**Density of states near the Fermi level, volume per atom, density and maximum atomic spin moment of crystals that contain iron**

Each row is one of 12 crystals that contain iron. The columns give the density of states near the Fermi level, volume per atom, density and maximum atomic spin moment. These are calculated values, obtained with rSCAN in VASP 6.6.1.

| crystal | DOS within 0.2 eV of the Fermi level (states/eV per atom) | volume per atom (Å³) | density (g/cm³) | max. spin moment of an atom (μB) |
|---|---|---|---|---|
| Sr2FeNiO6 (P4/mmm) | 0.32 | 11.01 | 5.820 | 3.1 |
| BaZrFe2O6 (P4/mmm) | 0.46 | 11.30 | 6.412 | 3.5 |
| FeSb (P6/mmm) | 0.59 | 18.83 | 7.830 | 2.7 |
| Fe3Co2Ni (P-3m1) | 1.14 | 11.37 | 8.376 | 3.0 |
| FeCo (Pmm2) | 0.58 | 11.27 | 8.457 | 2.9 |
| InFe3 (Cu3Au type) | 0.57 | 13.81 | 8.489 | 2.7 |
| FeNi (P4/mmm) | 0.60 | 11.09 | 8.578 | 2.9 |
| FeNi3 (Cu3Au type) | 0.60 | 10.80 | 8.917 | 3.2 |
| FeAg (P4/mmm) | 0.60 | 14.86 | 9.146 | 3.1 |
| Fe3Co2Pt (P-3m1) | 0.88 | 12.36 | 10.757 | 3.1 |
| Fe3Pt (Cu3Au type) | 0.98 | 13.06 | 11.526 | 3.0 |
| FePt (P4/mmm) | 0.62 | 13.88 | 15.005 | 3.2 |

- The highest density of states near the Fermi level belongs to Fe3Co2Ni (1.14 states/eV per atom). The lowest density of states near the Fermi level belongs to Sr2FeNiO6 (0.32 states/eV per atom).
- As a rule of thumb, a higher density comes with a higher density of states near the Fermi level in this table. Some crystals do not follow it.
- One exception is FeAg. It has a higher density than Fe3Co2Ni (9.146 g/cm³ against 8.376 g/cm³), but its density of states near the Fermi level is lower (0.60 states/eV per atom against 1.14 states/eV per atom).
- Mean density of states near the Fermi level: 0.87 states/eV per atom for the 3 crystals that contain cobalt, 0.59 states/eV per atom for the others.
- Fe3Co2Ni and FeCo are close in density, with 8.376 g/cm³ and 8.457 g/cm³. Still, their values of density of states near the Fermi level are far apart, 1.14 states/eV per atom and 0.58 states/eV per atom.